For 9 films with (100) faces, I ran optB88-vdW calculations in SIESTA and collected the density of states near the Fermi level, net spin moment per atom and work function in the table below. The crystal structures were relaxed with PBEsol beforehand, and these calculations use those geometries.

```
crystal         crystal structure                   film  DOS within 0.2 eV of the Fermi level (states/eV per atom)  net moment per atom (μB)  work function (eV)
Co4NiPt2(100)                C2/m                  4.2 Å                                                        1.3                      1.30                4.89
CoNiCu(100)                  Imm2                  6.2 Å                                                        1.3                      0.78                4.32
CoPd(100)                    Pmmn                  4.0 Å                                                        1.3                      1.15                4.47
ZrFe2Si2(100)              I4/mmm                  5.7 Å                                                        1.1                      0.28                4.50
CoPdGe(100)                P4/nmm                  3.6 Å                                                        1.0                      0.44                4.70
CoRuSi2(100)                 P2_1                  4.6 Å                                                        0.9                      0.00                4.67
Ti2V2CN(100)                 C2/m                  6.8 Å                                                        0.9                      0.14                3.05
LaYFe2Si2(100)                  –  8 Å, Y at the surface                                                        0.8                      0.37                3.07
TiCrO4(100)                  Cmmm                 12.7 Å                                                        0.4                      0.33                6.44
```

There is a tendency for the density of states near the Fermi level to be higher where the net spin moment per atom is larger. An exception to this is TiCrO4(100) compared with CoRuSi2(100). Its net spin moment per atom is larger (0.33 μB against 0.00 μB), and still its density of states near the Fermi level (0.4 states/eV per atom) is lower than that of CoRuSi2(100) (0.9 states/eV per atom).